# Point defects in crystals that contain tellurium: outward shift of the neighbours and maximum shift of a host atom

All values in the table below are results of calculations with MACE-MPA-0 in MACE. They give the outward shift of the neighbours and maximum shift of a host atom of 15 point defects in crystals that contain tellurium.

| crystal | crystal structure | defect | mean outward shift of neighbours (Å) | max. shift of a host atom (Å) |
|---|---|---|---|---|
| Mg3Zn5Te8 | Pmm2 | Zn vacancy (site 1 of 3), cell of 31 atoms | -0.1 | 0.28 |
| Hf2Te3S3 | – | Hf vacancy (7-fold site), sheet, cell of 31 atoms | -0.2 | 0.91 |
| PbTe | rock salt | Pb vacancy, cell of 31 atoms | 0.0 | 0.04 |
| Mg2ZnCdTe4 | P3m1 | Te vacancy (next to 4 Mg), cell of 31 atoms | -0.4 | 0.69 |
| Pt3Te5Se | R3 | Se-on-Te antisite (site 1 of 3), cell of 36 atoms | 0.0 | 0.05 |
| BiSbTe3 | – | Sb vacancy, sheet, cell of 19 atoms | 0.2 | 0.91 |
| CdTe | wurtzite | Cd vacancy, cell of 35 atoms | -0.2 | 0.17 |
| In4Te3O3 | Cm | In vacancy (site 3 of 4), cell of 29 atoms | 0.1 | 1.00 |
| Be4TeO7 | F-43m | Be vacancy, cell of 47 atoms | 0.1 | 0.15 |
| Sr2NiTeO6 | I4/m | Sr vacancy, cell of 29 atoms | 0.1 | 0.28 |
| MgZn5Te2S4 | P3m1 | S vacancy (site 2 of 4), cell of 35 atoms | 0.0 | 0.74 |
| ZnTe | wurtzite | Zn vacancy, cell of 35 atoms | -0.1 | 0.15 |
| Sn3PbTe4 | Pm-3m | Pb vacancy, cell of 31 atoms | 0.0 | 0.05 |
| GeSb2Te3S | – | Sb vacancy (site 1 of 2), sheet, cell of 27 atoms | 0.1 | 0.48 |
| Ba2CuTeO2 | P4/mmm | O vacancy, cell of 23 atoms | 0.0 | 0.25 |

The outward shift of the neighbours gives no reliable indication of the maximum shift of a host atom in this set. The largest maximum shift of a host atom in the table belongs to the In vacancy in In4Te3O3, with 1.00 Å, and the smallest to the Pb vacancy in PbTe, with 0.04 Å.